### Mean nearest-neighbour distance and effective electron mass of sheets that contain tungsten

I calculated the mean nearest-neighbour distance and effective electron mass of 10 sheets that contain tungsten with GFN1-xTB. The program used was tblite. The results are collected in the table.

| crystal | mean nearest-neighbour distance (Å) | electron mass (mₑ) |
|---|---|---|
| W3MoS8 | 2.4201 | 0.46 |
| W3SeS5 | 2.4280 | 0.41 |
| WMo2S6 | 2.4282 | 0.48 |
| WMo3S8 | 2.4335 | 0.52 |
| W3MoSe2S6 | 2.4356 | 0.48 |
| W3TeS5 | 2.4470 | 0.90 |
| WMo3Se2S6 | 2.4539 | 0.54 |
| WMo3Se6S2 | 2.4882 | 0.57 |
| W3MoSe8 | 2.5279 | 0.58 |
| W2MoSe6 | 2.5282 | 0.58 |

Crystals with a larger mean nearest-neighbour distance tend to have a larger effective electron mass as well. This is a general trend and not a strict rule. The trend does not hold for WMo3Se6S2 and W3TeS5. WMo3Se6S2 has a mean nearest-neighbour distance of 2.4882 Å, while W3TeS5 has 2.4470 Å. However, WMo3Se6S2 has an effective electron mass of 0.57 mₑ, which is smaller than the 0.90 mₑ of W3TeS5. The table spans values of the mean nearest-neighbour distance from 2.4201 Å to 2.5282 Å. The top value is found for W2MoSe6. The bottom value is found for W3MoS8.